### Point defects in crystals that contain silver and their maximum shift of a host atom and outward shift of the neighbours

Below, 21 point defects in crystals that contain silver are listed together with their maximum shift of a host atom and outward shift of the neighbours. All values were computed in UPET 0.3.1 with PET-OMat-S.

| crystal | crystal structure | defect | max. shift of a host atom (Å) | mean outward shift of neighbours (Å) |
|---|---|---|---|---|
| AgPt | R-3m | Pt-on-Ag antisite, cell of 32 atoms | 0.03 | −0.014 |
| AlAg3 | Cu3Au type | Al-on-Ag antisite, cell of 32 atoms | 0.06 | −0.026 |
| Na5Ag3O4 | I4/mmm | Na-on-Ag antisite (site 1 of 2), cell of 24 atoms | 0.07 | 0.052 |
| Ni7Ag | Fm-3m | Ag-on-Ni antisite (next to 2 Ag and 10 Ni), cell of 32 atoms | 0.07 | 0.066 |
| BaAgBi | P6_3/mmc | Ag vacancy, cell of 23 atoms | 0.07 | −0.073 |
| Na2AgBi3S6 | C2/m | Bi-on-Na antisite, cell of 24 atoms | 0.08 | −0.053 |
| InAg3 | Cmmm | Ag vacancy (site 1 of 2), +0.5% biaxial strain in the (110) plane, cell of 31 atoms | 0.08 | −0.035 |
| AgBr | rock salt | Ag vacancy, cell of 31 atoms | 0.10 | 0.095 |
| Na3In2Ag | Fd-3m | Na vacancy, cell of 23 atoms | 0.13 | −0.036 |
| Cu3Ag2Se4 | P-43m | Cu-on-Ag antisite (site 2 of 2), cell of 36 atoms | 0.16 | −0.161 |
| AgInTe2 | I-42d | Te-on-In antisite, cell of 32 atoms | 0.16 | 0.158 |
| AgSn2 | fluorite | Ag vacancy, cell of 23 atoms | 0.17 | −0.172 |
| AlAgS2 | I-42d | Ag-on-Al antisite, cell of 32 atoms | 0.20 | 0.187 |
| Cu5Ag3O4 | P2/m | Ag vacancy (site 2 of 3), cell of 23 atoms | 0.23 | −0.230 |
| TaCr3Ag2S8 | R-3m | Cr vacancy, cell of 27 atoms | 0.29 | 0.126 |
| Ag2O3 | Fdd2 | Ag vacancy, cell of 29 atoms | 0.31 | 0.003 |
| Li4InAg2Bi | R3m | Bi-on-Li antisite (site 4 of 4), cell of 32 atoms | 0.32 | 0.086 |
| AlGaAg2Se4 | I-4 | Al vacancy, cell of 31 atoms | 0.35 | −0.156 |
| AgP2 | P2_1/c | P vacancy (5-fold site), cell of 23 atoms | 0.37 | 0.089 |
| Ta2AgSb3 | P-4m2 | Sb vacancy (8-fold site), cell of 23 atoms | 0.39 | −0.154 |
| Al5AgS8 | F-43m | S vacancy (next to 4 Al), cell of 27 atoms | 0.47 | 0.036 |

No clear relation between outward shift of the neighbours and maximum shift of a host atom is apparent in this table.